### Calculated values: formation energy, maximum zone-centre phonon frequency without LO shift and band gap of crystals that contain oxygen

Calculations with PBEsol in the unnamed code supplied the formation energy, maximum zone-centre phonon frequency without LO shift and band gap of the 11 crystals that contain oxygen shown in the table. The mean atomic mass is not a calculated result but follows directly from the chemical formula.

| crystal | structure | formation energy (eV/atom) | mean atomic mass (u) | max. phonon at Γ, no LO shift (cm⁻¹) | band gap (eV) |
|---|---|---|---|---|---|
| La3InO | Pm-3m | -1.49 | 109.5 | 353 | 0.000 |
| SrMgO2 | P4/mmm | -2.45 | 36.0 | 477 | 1.851 |
| InAuO | P-42m | -0.15 | 109.3 | 576 | 0.000 |
| Sr2AlO4 | I4/mmm | -2.75 | 38.0 | 646 | 0.000 |
| WO2 | P4_2/mnm | -1.96 | 71.9 | 742 | 0.000 |
| ZrNbO4 | C2/m | -3.00 | 41.4 | 761 | 0.000 |
| YNbO4 | C2/c | -3.25 | 41.0 | 799 | 3.572 |
| YScTa2O8 | C2 | -3.27 | 52.0 | 804 | 3.814 |
| Nb4Cu2O11 | C2/m | -2.23 | 39.7 | 880 | 0.517 |
| BaCa3Nb2Al2O12 | I4mm | -3.00 | 34.5 | 959 | 1.023 |
| WO3 | P6/mmm | -2.18 | 58.0 | 970 | 0.613 |

A larger band gap tends to go with a lower formation energy, although not in every case. WO3 has a larger band gap than ZrNbO4 (0.613 eV against 0.000 eV), yet its formation energy is higher, at -2.18 eV/atom against -3.00 eV/atom. Averaged over the 4 crystals that contain niobium, the formation energy is -2.87 eV/atom, compared with -2.04 eV/atom for the remaining entries.